Using VASP with mBEEF, we computed the mean nearest-neighbour distance and band gap of 12 crystals of three elements. The table gives the values. The mean atomic mass in the table was taken from the formula, not calculated.

| crystal | mean nearest-neighbour distance (Å) | band gap (eV) | mean atomic mass (u) |
|---|---|---|---|
| ZnGeP2 (I-42d) | 2.338 | 1.8 | 50.0 |
| RuWO4 (I4_1md) | 1.924 | 0.3 | 58.2 |
| PbTiO3 (P4mm) | 1.969 | 2.4 | 60.6 |
| HfWO4 (I4_1md) | 1.979 | 0.0 | 71.1 |
| Ta2Al3Co (R-3m) | 2.555 | 0.0 | 83.6 |
| InAgSe2 (R-3m) | 2.812 | 0.0 | 95.2 |
| W3P2N (P-62c) | 2.352 | 0.0 | 104.6 |
| PbSeS (P4/mbm) | 2.524 | 0.3 | 106.1 |
| Cs4SeS (R-3m) | 3.594 | 2.4 | 107.1 |
| Sn3Te2Se (I4/mmm) | 3.056 | 0.0 | 115.1 |
| Ta3NbMo4 (P4/mmm) | 2.760 | 0.0 | 127.4 |
| InAu6Sb (Pmm2) | 2.864 | 0.0 | 177.3 |

The largest mean nearest-neighbour distance in the table was found for Cs4SeS, at 3.594 Å. The smallest mean nearest-neighbour distance was that of RuWO4, at 1.924 Å. On the whole, the mean atomic mass tended to be higher where the mean nearest-neighbour distance was larger. Comparing ZnGeP2 with PbTiO3 gave an exception. ZnGeP2 had a larger mean nearest-neighbour distance, 2.338 Å against 1.969 Å, and still a mean atomic mass that was lower, 50.0 u against 60.6 u. Ta2Al3Co and W3P2N also went against the trend: Ta2Al3Co had the larger mean nearest-neighbour distance (2.555 Å against 2.352 Å), yet its mean atomic mass was lower than that of W3P2N (83.6 u against 104.6 u). A similar mean nearest-neighbour distance did not mean a similar mean atomic mass: InAgSe2 had 2.812 Å and 95.2 u, InAu6Sb had 2.864 Å and 177.3 u.